# Table: outward shift of the neighbours and maximum shift of a host atom for nitrogen vacancies

We look at 17 nitrogen vacancies in this table. The columns hold the outward shift of the neighbours and maximum shift of a host atom. Every value was calculated with SevenNet using SevenNet-0.

```
crystal,crystal structure,defect,mean outward shift of neighbours (Å),max. shift of a host atom (Å)
AgCNO,R3m,"N vacancy, cell of 31 atoms",-1.005,1.04
YSc4In2N7,Cm,"N vacancy (next to 2 In and 4 Sc), cell of 27 atoms",0.015,0.45
Si5GeN8,I-4,"N vacancy (next to 1 Ge and 2 Si), cell of 27 atoms",-0.102,0.33
GaAl3N4,Cm,"N vacancy (site 2 of 4), −2.25% biaxial strain in the (001) plane, cell of 31 atoms",-0.059,0.32
AlInSbN,P3m1,"N vacancy (next to 1 Al), cell of 31 atoms",-0.284,0.28
Al4GaInN6,P3m1,"N vacancy (site 2 of 6), cell of 35 atoms",0.147,0.24
Al2GaInN4,Pm,"N vacancy (site 3 of 4), cell of 31 atoms",0.043,0.21
Si2GeN4,Pm,"N vacancy (site 7 of 8), cell of 27 atoms",-0.129,0.19
ScN,rock salt,"N vacancy, cell of 53 atoms",0.149,0.15
ZrHfN2Cl2,–,"N vacancy (next to 3 Hf and 1 Zr), sheet, cell of 23 atoms",0.081,0.15
AlGa2N3,I-4m2,"N vacancy (next to 4 Ga), cell of 29 atoms",-0.135,0.14
Si3N4,I-43d,"N vacancy, cell of 27 atoms",-0.115,0.12
Nb3Mo5N8,Pmm2,"N vacancy (site 1 of 4), cell of 31 atoms",-0.038,0.10
Zr2Nb3CN4,Cm,"N vacancy (site 3 of 4), cell of 29 atoms",-0.001,0.10
ZrTi3N4,Cmmm,"N vacancy (next to 4 Ti and 2 Zr), cell of 31 atoms",0.042,0.08
HfN,rock salt,"N vacancy, cell of 31 atoms",-0.076,0.08
TaNbN2,P-6m2,"N vacancy, cell of 35 atoms",0.018,0.03
```

Which crystal has the largest maximum shift of a host atom? It is the N vacancy in AgCNO, at 1.04 Å. The smallest belongs to the N vacancy in TaNbN2, at 0.03 Å. Look at the maximum shift of a host atom and outward shift of the neighbours columns side by side. No clear trend appears in this set.